What you see in the table are the mean nearest-neighbour distance, density and formation energy of 13 crystals that contain lithium, calculated with PBEsol using ABINIT. The column with the mean atomic mass needs no calculation at all. You can read it off the formula.

| crystal | structure | mean nearest-neighbour distance (Å) | density (g/cm³) | formation energy (eV/atom) | mean atomic mass (u) |
|---|---|---|---|---|---|
| LiHf2BiO6 | R3 | 2.08 | 8.7 | -2.73 | 67 |
| LiTaO3 | P4/mbm | 2.04 | 7.0 | -2.70 | 47 |
| Li2HfTeO6 | R3 | 1.96 | 6.5 | -2.17 | 42 |
| Li2ZrTeO6 | R3 | 1.96 | 5.1 | -2.14 | 33 |
| Li2TiTeO6 | R3 | 1.92 | 4.8 | -2.03 | 29 |
| Rb2LiRhF6 | P-3m1 | 2.18 | 4.2 | -2.38 | 39 |
| Li2TiGeO5 | P4/nmm | 1.81 | 3.7 | -2.39 | 24 |
| Rb2Li2Br2O | I4/mmm | 2.56 | 3.6 | -1.57 | 52 |
| LiYO2 | P6_3/mmc | 1.90 | 3.6 | -2.89 | 32 |
| Li4GeO4 | Cmcm | 1.84 | 3.2 | -2.04 | 18 |
| Li2TiSiO5 | P4/nmm | 1.74 | 3.1 | -2.80 | 19 |
| LiF | zinc blende | 1.87 | 2.1 | -2.92 | 13 |
| Li4HN | I4_1/a | 1.93 | 1.2 | -0.44 | 7 |

The density spans from 1.2 g/cm³ for Li4HN up to 8.7 g/cm³ for LiHf2BiO6. Roughly speaking, the crystals that have the higher density are also the ones with the higher mean atomic mass, though there are exceptions. Not every pair fits. For Li2ZrTeO6 the density is 5.1 g/cm³ and for Rb2Li2Br2O it is 3.6 g/cm³, so Li2ZrTeO6 is ahead there. Its mean atomic mass, however, is lower: 33 u for Li2ZrTeO6, 52 u for Rb2Li2Br2O. The volume per atom of Rb2Li2Br2O is 23.520 Å³, against 10.766 Å³ for Li2ZrTeO6. That is why Rb2Li2Br2O is less dense even though its atoms are heavier, since density is mean atomic mass divided by volume per atom. Here is a nice series: Li2TiTeO6 4.8 g/cm³, Li2ZrTeO6 5.1 g/cm³, Li2HfTeO6 6.5 g/cm³. One element moves down its group, and the density grows with each step.

Calculations like these do not tell us whether all of these crystals can be made, and some exist only on paper.